This table covers 9 point defects in crystals that contain tungsten. For each one it gives the distance to the site's neighbours, density of states near the Fermi level and change in volume per atom. We calculated these with LDA, using GPAW.

```
crystal,crystal structure,defect,mean distance to neighbours (Å),DOS within 0.4 eV of the Fermi level (states/eV per atom),change in volume (%)
TiW,Cmmm,25% Hf,2.73,1.2,3.526
TaCo6W,P-6m2,"16.7% Ni, +0.75% biaxial strain in the (0001) plane",2.51,0.8,0.206
HfWN2,P-6m2,25% O,2.30,0.4,1.343
NbW3SeS7,P3m1,14.3% Sb,2.87,0.3,2.734
NbWSe2S2,P3m1,25% Bi,3.05,0.3,2.864
W3MoTe4Se4,Pm,25% Br,2.57,0.3,-2.102
W3MoTe6S2,Pm,16.7% Cl,2.60,0.3,-2.739
WSi2,I4/mmm,20% Ti,2.59,0.3,0.457
W2Si3Ge,I4_1md,"Sn-doped, cell of 24 atoms",2.71,0.2,2.620
```

The distance to the site's neighbours and the change in volume per atom tend to rise together. A crystal with a larger distance to the site's neighbours usually has a larger change in volume per atom too. W3MoTe6S2 with 16.7% Cl and HfWN2 with 25% O go against this trend. The distance to the site's neighbours of W3MoTe6S2 with 16.7% Cl is larger (2.60 Å against 2.30 Å). But its change in volume per atom is smaller (-2.739 % against 1.343 %). W3MoTe4Se4 with 25% Br and WSi2 with 20% Ti have almost the same distance to the site's neighbours, 2.57 Å and 2.59 Å. But their change in volume per atom is clearly different: -2.102 % for W3MoTe4Se4 with 25% Br and 0.457 % for WSi2 with 20% Ti.